The table below lists the linear thermal expansion coefficient at 300 K, basal-plane phonon-limited hole mobility at 300 K and basal-plane phonon-limited electron mobility at 300 K of 14 crystals of space group P3m1, which I calculated with PBEsol in Quantum ESPRESSO. Mobilities combine HSE06 bands (VASP) with GGA electron–phonon couplings (Quantum ESPRESSO).

```json
[
  {"crystal": "GaBPN", "linear thermal expansion at 300 K (×10⁻⁶/K)": 3.72, "basal-plane phonon-limited hole mobility at 300 K (cm²/(V s))": 270.7, "basal-plane phonon-limited electron mobility at 300 K (cm²/(V s))": 877.08},
  {"crystal": "Al2InN3", "linear thermal expansion at 300 K (×10⁻⁶/K)": 3.43, "basal-plane phonon-limited hole mobility at 300 K (cm²/(V s))": 39.1, "basal-plane phonon-limited electron mobility at 300 K (cm²/(V s))": 718.27},
  {"crystal": "ZnCdSeS", "linear thermal expansion at 300 K (×10⁻⁶/K)": 5.52, "basal-plane phonon-limited hole mobility at 300 K (cm²/(V s))": 59.3, "basal-plane phonon-limited electron mobility at 300 K (cm²/(V s))": 515.05},
  {"crystal": "YScAlN3", "linear thermal expansion at 300 K (×10⁻⁶/K)": 8.98, "basal-plane phonon-limited hole mobility at 300 K (cm²/(V s))": 207.5, "basal-plane phonon-limited electron mobility at 300 K (cm²/(V s))": 498.72},
  {"crystal": "MgZnSe2", "linear thermal expansion at 300 K (×10⁻⁶/K)": 5.56, "basal-plane phonon-limited hole mobility at 300 K (cm²/(V s))": 41.8, "basal-plane phonon-limited electron mobility at 300 K (cm²/(V s))": 481.33},
  {"crystal": "Al2GaN3", "linear thermal expansion at 300 K (×10⁻⁶/K)": 3.24, "basal-plane phonon-limited hole mobility at 300 K (cm²/(V s))": 46.1, "basal-plane phonon-limited electron mobility at 300 K (cm²/(V s))": 475.41},
  {"crystal": "GaAlP2", "linear thermal expansion at 300 K (×10⁻⁶/K)": 3.59, "basal-plane phonon-limited hole mobility at 300 K (cm²/(V s))": 189.8, "basal-plane phonon-limited electron mobility at 300 K (cm²/(V s))": 392.12},
  {"crystal": "YScGaN3", "linear thermal expansion at 300 K (×10⁻⁶/K)": 10.66, "basal-plane phonon-limited hole mobility at 300 K (cm²/(V s))": 64.6, "basal-plane phonon-limited electron mobility at 300 K (cm²/(V s))": 302.77},
  {"crystal": "MgCdSeS", "linear thermal expansion at 300 K (×10⁻⁶/K)": 3.88, "basal-plane phonon-limited hole mobility at 300 K (cm²/(V s))": 18.9, "basal-plane phonon-limited electron mobility at 300 K (cm²/(V s))": 279.80},
  {"crystal": "Al2AsP", "linear thermal expansion at 300 K (×10⁻⁶/K)": 3.12, "basal-plane phonon-limited hole mobility at 300 K (cm²/(V s))": 312.6, "basal-plane phonon-limited electron mobility at 300 K (cm²/(V s))": 269.63},
  {"crystal": "YScInN3", "linear thermal expansion at 300 K (×10⁻⁶/K)": 9.28, "basal-plane phonon-limited hole mobility at 300 K (cm²/(V s))": 98.8, "basal-plane phonon-limited electron mobility at 300 K (cm²/(V s))": 180.07},
  {"crystal": "BaAlSiH", "linear thermal expansion at 300 K (×10⁻⁶/K)": 11.49, "basal-plane phonon-limited hole mobility at 300 K (cm²/(V s))": 122.5, "basal-plane phonon-limited electron mobility at 300 K (cm²/(V s))": 163.10},
  {"crystal": "ZnBeS2", "linear thermal expansion at 300 K (×10⁻⁶/K)": 6.58, "basal-plane phonon-limited hole mobility at 300 K (cm²/(V s))": 60.5, "basal-plane phonon-limited electron mobility at 300 K (cm²/(V s))": 82.73},
  {"crystal": "ScAl2N3", "linear thermal expansion at 300 K (×10⁻⁶/K)": 3.02, "basal-plane phonon-limited hole mobility at 300 K (cm²/(V s))": 10.4, "basal-plane phonon-limited electron mobility at 300 K (cm²/(V s))": 50.39}
]
```

The basal-plane phonon-limited hole mobility at 300 K ranges from 10.4 cm²/(V s) for ScAl2N3 up to 312.6 cm²/(V s) for Al2AsP. Knowing the linear thermal expansion coefficient at 300 K of a crystal in this table tells us little about its basal-plane phonon-limited hole mobility at 300 K. These calculations do not tell me whether all of these crystals can be made, and some of them exist only on paper.